## Films that contain carbon: work function, mean nearest-neighbour distance, density of states near the Fermi level and surface energy

Each row is one of 12 films that contain carbon. The columns give the work function, mean nearest-neighbour distance, density of states near the Fermi level and surface energy. These were calculated in VASP with PBE.

```
crystal          crystal structure    film  work function (eV)  mean nearest-neighbour distance (Å)  DOS within 0.2 eV of the Fermi level (states/eV per atom)  surface energy (J/m²)
Ti4Al2CN(10-10)              P-3m1   5.3 Å                4.22                                2.218                                                       0.83                    2.3
Ta2VC3(10-10)                P-3m1  10.8 Å                4.18                                2.068                                                       0.39                    3.2
Cr2CN(0001)                  P-3m1   8.1 Å                4.16                                1.904                                                       0.69                    0.6
V2CN(110)                   P4/mmm  10.3 Å                4.11                                2.008                                                       0.71                    1.0
TiVC2(10-10)                  R-3m   3.5 Å                3.79                                1.983                                                       0.42                    2.8
CaAl2C2(110)                  P2/m   7.5 Å                3.59                                2.049                                                       0.28                    0.5
NbC(0001)                 P6_3/mmc  11.1 Å                3.59                                2.129                                                       0.63                    1.8
HfTiC2(11-20)                 R-3m   9.6 Å                3.57                                2.125                                                       0.34                    3.5
TiMoC(11-20)                  P3m1   6.0 Å                3.52                                2.050                                                       0.90                    3.0
Ti3VCN(100)                   Imm2   6.1 Å                3.48                                2.008                                                       0.82                    2.0
LaNiC2(010)                   Amm2   6.9 Å                3.45                                1.833                                                       0.57                    1.6
ZrHfCN(110)                 P4/mmm   4.6 Å                2.58                                2.228                                                       0.31                    1.6
```

The work function and the density of states near the Fermi level show no clear relation in this table.